Computed formation energy and mean nearest-neighbour distance for a set of crystals that contain tin

Listed here are 12 crystals that contain tin together with their formation energy and mean nearest-neighbour distance, as calculated in SevenNet at the SevenNet-0 level. The mean atomic mass given for each crystal follows from its formula alone.

| crystal | formation energy (eV/atom) | mean atomic mass (u) | mean nearest-neighbour distance (Å) |
|---|---|---|---|
| Li2Au3Sn (C2/m) | -0.43 | 120.58 | 2.79 |
| YAuSn (P6_3mc) | -0.85 | 134.86 | 2.89 |
| Mn6GaSnC2 (P4/mmm) | -0.11 | 54.21 | 2.09 |
| BaSn2PbO6 (I-42m) | -1.83 | 67.79 | 2.22 |
| In2SiSnO7 (Cm) | -1.90 | 44.40 | 1.85 |
| Sn4TeSeS2 (P2/m) | -0.38 | 93.19 | 2.96 |
| WSn2 (P6_422) | 0.65 | 140.42 | 2.84 |
| HfSi2SnO8 (C2) | -2.60 | 40.11 | 1.68 |
| Li2MgSnS4 (Pc) | -1.05 | 35.64 | 2.43 |
| Sn4AsP3 (Pm-3m) | -0.04 | 80.34 | 2.82 |
| In6IrSn2O8 (Fm-3m) | -1.28 | 73.33 | 2.18 |
| BaSnSO2 (P4/mmm) | -1.64 | 64.02 | 2.40 |

The mean nearest-neighbour distance ranges from 1.68 Å for HfSi2SnO8 to 2.96 Å for Sn4TeSeS2. Crystals with a higher mean atomic mass generally have a larger mean nearest-neighbour distance as well, though not without exception. Mn6GaSnC2 and Li2MgSnS4 run against this trend. The mean atomic mass of Mn6GaSnC2 is higher (54.21 u versus 35.64 u), while its mean nearest-neighbour distance is smaller (2.09 Å versus 2.43 Å).